### Point defects in crystals that contain cobalt: defect formation energy, density of states near the Fermi level and outward shift of the neighbours

This table collects calculated values for 9 point defects in crystals that contain cobalt. The properties shown are defect formation energy, density of states near the Fermi level and outward shift of the neighbours, and every value comes from PBEsol calculations in the unnamed code.

```
crystal      crystal structure                                                defect  defect formation energy (eV)  DOS within 0.4 eV of the Fermi level (states/eV per atom)  mean outward shift of neighbours (Å)
Ti2CoNi2Si4               P3m1  Ni vacancy (next to 5 Si and 3 Ti), cell of 35 atoms                          2.22                                                        0.4                                  -0.1
FeCoNi6                 P4/mmm  Ni vacancy (next to 4 Co and 8 Ni), cell of 31 atoms                          1.85                                                        1.2                                   0.0
CoNi4Si10                 Immm     Co-on-Ni antisite (site 2 of 2), cell of 30 atoms                         -0.74                                                        0.2                                   0.0
CoSi2                 fluorite                          Si vacancy, cell of 23 atoms                          1.98                                                        0.4                                   0.0
TaCo3               Cu3Au type                          Co vacancy, cell of 31 atoms                          2.37                                                        1.1                                   0.0
CoPtSi2                 Pmn2_1     Co-on-Si antisite (site 1 of 2), cell of 32 atoms                          2.77                                                        0.4                                   0.0
TaCo6W                   P-6m2     Ta-on-Co antisite (site 2 of 2), cell of 24 atoms                          1.60                                                        0.9                                   0.1
CoSbS                   Pmn2_1                    S-on-Co antisite, cell of 24 atoms                          2.60                                                        0.3                                   0.2
In2Co3S2                  R-3m                   In-on-Co antisite, cell of 28 atoms                          1.73                                                        0.5                                   0.5
```

Of all the crystals in the table, the Co-on-Si antisite in CoPtSi2 has the highest defect formation energy, at 2.77 eV, and the Co-on-Ni antisite in CoNi4Si10 has the lowest defect formation energy, at -0.74 eV. Sorting the crystals by outward shift of the neighbours does not bring any order into the defect formation energy. In this table, the two properties are not clearly related. We can split the table into two groups. The 3 crystals that contain nickel have an average defect formation energy of 1.11 eV, and the other crystals average 2.17 eV. For these defects, which are all neutral, the energies are based on exchanging atoms with the pure elements.